GPAW was used with r2SCAN to calculate surface energy and band gap. The calculations cover 9 films that contain aluminium. The table below gives the results.

| crystal | crystal structure | film | surface energy (J/m²) | band gap (eV) |
|---|---|---|---|---|
| Al2Ru(110) | I4/mmm | 17.8 Å | 1.879 | 0.000 |
| Al2RhIr(110) | P4/mmm | 8.4 Å | 2.030 | 0.000 |
| AlBSb2(11-20) | R3m | 4.0 Å | 0.451 | 1.346 |
| Al2Pt(110) | antifluorite | 6.3 Å | 1.517 | 0.000 |
| Al3AsPN(11-20) | P3m1 | 7.3 Å | 0.408 | 1.739 |
| TiAl(100) | P4/nmm | 7.0 Å | 1.794 | 0.000 |
| AlRh3(0001) | P6_3/mmc | 4.3 Å | 1.947 | 0.000 |
| Al2Cu(11-20) | CdI2 type | 4.3 Å | 1.211 | 0.000 |
| Al3NiPt(11-20) | P3m1 | 8.2 Å | 1.672 | 0.000 |

The data show an inverse tendency. A larger band gap generally comes with a lower surface energy. Of all crystals in the table, Al2RhIr(110) has the highest surface energy, with 2.030 J/m². Al3AsPN(11-20) has the lowest, with 0.408 J/m².